For 7 crystals that contain gallium, we collect here the mean nearest-neighbour distance and density as calculated with PBEsol+SOC using VASP 6.6.1. Note on the columns: the mean atomic mass is derived from the formula, not from the calculations.

```
crystal     structure  mean atomic mass (u)  mean nearest-neighbour distance (Å)  density (g/cm³)
GaTe        rock salt                 98.66                                2.905              6.7
AlGa3Sb4        P-43m                 90.40                                2.652              5.2
GaPd        CsCl type                 88.07                                2.654             10.2
GaAs      zinc blende                 72.32                                2.451              5.3
Ga3AlAs4        P-43m                 66.98                                2.454              4.9
LiGa2Ru       Heusler                 61.86                                2.593              7.7
AlGa3P4         P-43m                 45.01                                2.357              3.7
```

The highest density in the table belongs to GaPd (10.2 g/cm³), and the lowest to AlGa3P4 (3.7 g/cm³). Broadly, crystals with a higher density also tend to have a larger mean nearest-neighbour distance. Still, there are departures from the trend, such as GaPd and GaTe. Here GaPd has the higher density, at 10.2 g/cm³ against 6.7 g/cm³, while its mean nearest-neighbour distance is smaller, at 2.654 Å against 2.905 Å. Taken as a group, the 3 crystals that contain aluminium show a mean density of 4.6 g/cm³. For the remaining crystals the mean is 7.5 g/cm³.